Computed Poisson's ratio and density of states near the Fermi level for crystals of space group P3m1

For 13 crystals of space group P3m1, we calculated the Poisson's ratio and density of states near the Fermi level. The calculations used r2SCAN and were carried out in VASP.

```
crystal    Poisson's ratio  DOS within 0.2 eV of the Fermi level (states/eV per atom)
TiWSiC3               0.39                                                      0.355
HfWC                  0.28                                                      0.244
GeC                   0.17                                                      0.182
SiC                   0.17                                                      0.161
InBSbN                0.28                                                      0.116
AlBSbN                0.31                                                      0.073
Si5C                  0.23                                                      0.061
Si3Sn                 0.22                                                      0.057
Si2Pb                 0.24                                                      0.054
In2BAsP2              0.37                                                      0.047
AlIn2Bi3              0.29                                                      0.035
Al4Bi2SbP             0.27                                                      0.025
GaIn2Sb3              0.27                                                      0.024
```

There is no clear link between the Poisson's ratio and the density of states near the Fermi level in these crystals. The mean Poisson's ratio comes to 0.32 for the 3 crystals that contain boron. It comes to 0.25 for all the others.